Using VASP, the density, volume per atom and maximum atomic spin moment of 8 crystals that contain strontium were calculated with PBEsol. The results are set out in the table below.

```
crystal     structure  density (g/cm³)  volume per atom (Å³)  max. spin moment of an atom (μB)
Sr2CoTeO6        I4/m              6.1                  12.4                             2.504
Sr2TiVO6       P4/mmm              5.4                  11.5                             0.499
SrMgMn2O5        Pmmm              4.9                  11.5                             3.169
Ba3Sr3V2N6        P-6              4.7                  21.8                             0.312
Sr2NiWO6        Fm-3m              7.1                  12.1                             1.573
Sr2RuSnO6        I4/m              6.4                  12.7                             1.376
Sr2CoReO6        I4/m              7.1                  12.0                             2.324
SrLa2FeO6         R-3              6.3                  13.6                             1.744
```

Ordering the crystals by density does not bring any evident order to their maximum atomic spin moment.

These calculations cannot tell us whether every crystal listed can be made in practice, and several exist only on paper.